For 6 crystals of space group I4/mmm that contain ruthenium I have computed the formation energies with RPA@r2SCAN, using VASP 6.6.1. The results are collected in the table below. The geometries come from an earlier relaxation with r2SCAN. The mean atomic mass is derived from the formula of each crystal and not from the calculations.

| crystal | formation energy (eV/atom) | mean atomic mass (u) |
|---|---|---|
| RuMo2 | 0.218 | 97.7 |
| Nb2Ru | -0.212 | 95.6 |
| Ta2Ru | -0.315 | 154.3 |
| Al4Co2AgRu | -0.414 | 54.3 |
| Al4Co2CuRu | -0.488 | 48.8 |
| Al4Co2RhRu | -0.713 | 53.7 |

Of the crystals in the table, RuMo2 has the highest formation energy, 0.218 eV/atom, and Al4Co2RhRu the lowest, -0.713 eV/atom. A higher formation energy goes, in most cases, with a higher mean atomic mass. I note an exception in RuMo2 and Ta2Ru. Although RuMo2 has a higher formation energy (0.218 eV/atom) than Ta2Ru (-0.315 eV/atom), its mean atomic mass of 97.7 u is lower than the 154.3 u found for Ta2Ru. Averaged over the 3 crystals that contain aluminium, the formation energy is -0.538 eV/atom. For the remaining crystals the mean is -0.103 eV/atom. Calculations of this kind do not show whether all of these crystals can be made, and some of them exist only on paper.